## Calculated minimum direct gap, effective hole mass and formation energy for crystals of space group C2/m

What you see in the table are the minimum direct gap, effective hole mass and formation energy of 11 crystals of space group C2/m, calculated with r2SCAN using GPAW 26.7.0. The mean atomic mass is just the formula's atomic masses averaged, so it is not an output of the calculations.

| crystal | minimum direct gap (eV) | mean atomic mass (u) | hole mass (mₑ) | formation energy (eV/atom) |
|---|---|---|---|---|
| ZrO2 | 5.2 | 41.07 | 4.127 | -3.684 |
| TiO2 | 3.4 | 26.62 | 3.832 | -3.302 |
| Al4GeO8 | 4.8 | 23.73 | 4.426 | -2.930 |
| YSc2N3 | 0.9 | 36.81 | 0.364 | -2.069 |
| Y2Sc2AlN5 | 1.5 | 36.47 | 0.428 | -1.778 |
| ZnSn2O3 | 2.0 | 58.47 | 0.826 | -1.344 |
| KHgS | 1.4 | 90.58 | 1.555 | -0.812 |
| ScAlIn2N4 | 2.3 | 44.70 | 0.488 | -0.740 |
| CdPb3Se4 | 1.1 | 131.24 | 0.249 | -0.657 |
| NaPSe2 | 0.9 | 52.98 | 1.284 | -0.579 |
| InCu7O4 | 0.7 | 51.97 | 1.479 | -0.463 |

Roughly speaking, the crystals with the larger minimum direct gap are the ones with the lower formation energy, though there are exceptions. Not every pair fits. For ScAlIn2N4 the minimum direct gap is 2.3 eV and for YSc2N3 it is 0.9 eV, so ScAlIn2N4 is ahead there. Its formation energy, however, is higher: -0.740 eV/atom for ScAlIn2N4, -2.069 eV/atom for YSc2N3. The minimum direct gap is largest for ZrO2 (5.2 eV) and smallest for InCu7O4 (0.7 eV).